Data brief: density and formation energy of crystals that contain molybdenum

Using UPET 0.3.1, PET-OMat-S calculations were carried out for 16 crystals that contain molybdenum. The table holds their calculated density and formation energy.

| crystal | density (g/cm³) | formation energy (eV/atom) |
|---|---|---|
| ZrTi2MoSi4 (Pm) | 5.34 | -0.6551 |
| TaNb2MoAs8 (Pm) | 8.09 | -0.4009 |
| Ta2MoC3 (I4/mmm) | 12.45 | -0.3866 |
| VCo2MoSi2 (Fmm2) | 6.38 | -0.1567 |
| TaMo7N8 (P3m1) | 9.80 | -0.5623 |
| ZrMoP2 (Imm2) | 6.30 | -0.9186 |
| ZrW2MoN4 (P3m1) | 11.91 | -0.5792 |
| TaMo2Si6 (C222) | 7.18 | -0.4480 |
| ZrTi2MoSi4 (Pmm2) | 5.22 | -0.4246 |
| HfTiMo2Si4 (Pmm2) | 7.06 | -0.3496 |
| Mo5Ge3 (I4/mcm) | 9.49 | -0.1051 |
| Zr2TiMoN4 (P3m1) | 7.08 | -1.1494 |
| InMo7 (Im-3m) | 10.02 | 0.2228 |
| NiMo (P4/nmm) | 9.62 | 0.0690 |
| Ta4Mo2SiCN4 (Imm2) | 11.26 | -0.4932 |
| NbAl6Mo (C2/m) | 4.67 | -0.3538 |

Sorting by the formation energy did not bring the density into any clear order here. Of all entries, Ta2MoC3 gave the highest density (12.45 g/cm³) and NbAl6Mo the lowest (4.67 g/cm³).